# A table of Young's modulus and elastic constant C12 for crystals of two elements

Here we look at 11 crystals of two elements. Their Young's modulus and elastic constant C12, as listed below, are results of calculations with PBEsol, performed in Quantum ESPRESSO.

| crystal | Young's modulus (GPa) | C12 (GPa) |
|---|---|---|
| Li2Se (antifluorite) | 64.9 | 18.9 |
| CaH2 (fluorite) | 79.3 | 22.3 |
| GeS2 (P3_121) | 27.0 | 26.7 |
| Al5W (P6_322) | 247.1 | 70.3 |
| ZrAs (P6_3/mmc) | 179.3 | 91.5 |
| Cu2C (antifluorite) | 199.2 | 120.7 |
| CdPt (WC type) | 141.2 | 125.3 |
| Cr3Si (Pm-3n) | 417.5 | 141.6 |
| GaRh (P2_13) | 200.8 | 147.1 |
| Si3N4 (Fd-3m) | 598.6 | 194.4 |
| NiRu2 (P6_3/mmc) | 356.8 | 214.6 |

The table suggests a connection between Young's modulus and elastic constant C12. Crystals with a higher Young's modulus usually show a higher elastic constant C12 as well. Not every crystal fits this picture. For Al5W the Young's modulus is 247.1 GPa, which is higher than the 141.2 GPa of CdPt, but for CdPt the elastic constant C12 is 125.3 GPa, and that of Al5W, 70.3 GPa, is lower.